The surface energy, electron affinity and band gap of films that contain lead from calculation

Here we turn to 7 films that contain lead. Their surface energy, electron affinity and band gap, as listed in the table, come from calculations with PBEsol performed in GPAW 26.7.0.

| crystal | crystal structure | film | surface energy (J/m²) | electron affinity (eV) | band gap (eV) |
|---|---|---|---|---|---|
| Pb3SeS2(11-20) | P-3m1 | 4.2 Å | 0.3 | 3.2 | 1.64 |
| Pb2TeS(11-20) | P3m1 | 4.3 Å | 0.2 | 3.7 | 1.10 |
| CdPbS2(10-10) | R-3m | 5.8 Å | 0.5 | 4.0 | 1.06 |
| Cd2Pb3Te5(100) | C2/m | 12.8 Å | 0.4 | 4.2 | 0.65 |
| Pb3TeSe2(010) | P2_1/m | 6.6 Å | 0.5 | 4.1 | 0.47 |
| Pb2SeS(11-20) | P3m1 | 6.3 Å | 0.5 | 4.2 | 0.42 |
| Pb4TeSe3(100) | C2/m | 7.1 Å | 0.6 | 4.9 | 0.23 |

Where the surface energy is higher, the band gap is usually smaller. The tendency is not without exceptions. Thus Pb3SeS2(11-20) has a higher surface energy than Pb2TeS(11-20) (0.3 J/m² against 0.2 J/m²), yet its band gap is larger: 1.64 eV compared with 1.10 eV. The highest surface energy in the table, 0.6 J/m², belongs to Pb4TeSe3(100), whereas Pb2TeS(11-20) has the lowest, 0.2 J/m².